### Computed band gap, transverse speed of sound, shear modulus and bulk modulus for crystals of space group Cmcm

Each row is one of 16 crystals of space group Cmcm, with its band gap, transverse speed of sound, shear modulus and bulk modulus as calculated with PBE in the unnamed plane-wave code.

```
crystal      band gap (eV)  transverse speed of sound (km/s)  shear modulus (GPa)  bulk modulus (GPa)
Mo3B                   0.0                             3.491                114.0              272.31
ZrSi2                  0.0                             4.416                 94.7              125.71
MgGe2O5                2.2                             3.911                 71.8              159.28
ZnGe2O5                1.2                             3.403                 62.6              166.17
ZrTiGe                 0.0                             3.131                 62.0              122.57
SrLa2O4                2.8                             2.000                 23.1               90.47
LiTaO3                 3.7                             2.005                 21.9               69.17
Cu3Se2S                0.0                             1.986                 21.8               70.92
Cu2S                   0.0                             1.973                 20.4               50.43
Li2In                  0.0                             2.193                 18.2               28.77
InSb                   0.0                             1.633                 17.9               35.59
RbKNiO2                1.0                             1.988                 12.7               25.44
TaAgO3                 1.8                             1.404                 12.4               60.98
NaLiH4Cl2O2            5.1                             2.579                 11.5               20.98
CsYZnTe3               1.4                             1.391                  9.5               17.69
Ag2S                   0.9                             1.177                  8.4               25.67
```

As for band gap and shear modulus, I can't see a clear link between them in these numbers. Split the table into the 7 crystals that contain oxygen and the others, and the mean band gap is 2.5 eV for the first group and 0.3 eV for the second.

Here the method is PBE, and its band gaps are usually smaller than measured ones. Here the calculations say nothing about whether each crystal can be made. Some of them exist only on paper.